Using SevenNet-l3i5 in SevenNet 0.13.0, we calculated the density and volume per atom of 6 crystals of space group P3m1, which the table below summarizes. Unlike the other columns, the mean atomic mass is derived from the formula rather than calculated.

```
crystal	density (g/cm³)	mean atomic mass (u)	volume per atom (Å³)
CdHg2PbSe4	6.569	129.58	32.755
GaIn2SbAs2	5.270	95.16	29.986
CoAg	9.610	83.40	14.411
Ga2InAs3	5.151	79.84	25.738
La3LuO6	7.295	68.77	15.652
CuScO2	4.877	35.12	11.958
```

Crystals with a larger volume per atom tend to have a higher mean atomic mass as well. Ga2InAs3 departs from this trend. Its volume per atom is larger than that of CoAg (25.738 Å³ against 14.411 Å³), yet its mean atomic mass is lower (79.84 u against 83.40 u). CdHg2PbSe4 has the largest volume per atom in the table, and CuScO2 has the smallest volume per atom.